Listed below are 9 crystals that contain chlorine with their band gaps. The values were calculated in GPAW 26.7.0 at the HSE06@PBE level. Structural relaxation had been done beforehand with r2SCAN. No calculation was needed for the mean atomic mass, which followed from the formula.

\begin{tabular}{lrrr}
\hline
crystal & structure & mean atomic mass (u) & band gap (eV) \\
\hline
CsGeCl3 & cubic perovskite & 62 & 1.393 \\
NaAgCl2 & P4/mmm & 50 & 2.790 \\
CsClO3 & R3m & 43 & 6.980 \\
Cs2TeICl5 & I4mm & 78 & 2.882 \\
Cs2BaSnBr2Cl4 & I4/mmm & 82 & 4.055 \\
SnClF & P4/nmm & 58 & 3.253 \\
Rb2KAsCl5F & I4mm & 48 & 4.494 \\
K3LaCl6 & Fm-3m & 47 & 5.767 \\
CsClO4 & F-43m & 39 & 7.477 \\
\hline
\end{tabular}

The calculated band gap was largest for CsClO4 (7.477 eV) and smallest for CsGeCl3 (1.393 eV). Crystals with a larger band gap mostly had a lower mean atomic mass. One counterexample was Cs2BaSnBr2Cl4, whose band gap of 4.055 eV was larger than that of NaAgCl2, at 2.790 eV. Its mean atomic mass, 82 u, was nevertheless higher than the 50 u found for NaAgCl2.

Calculations of this kind did not show whether all of these crystals can be made, and some of them exist only on paper.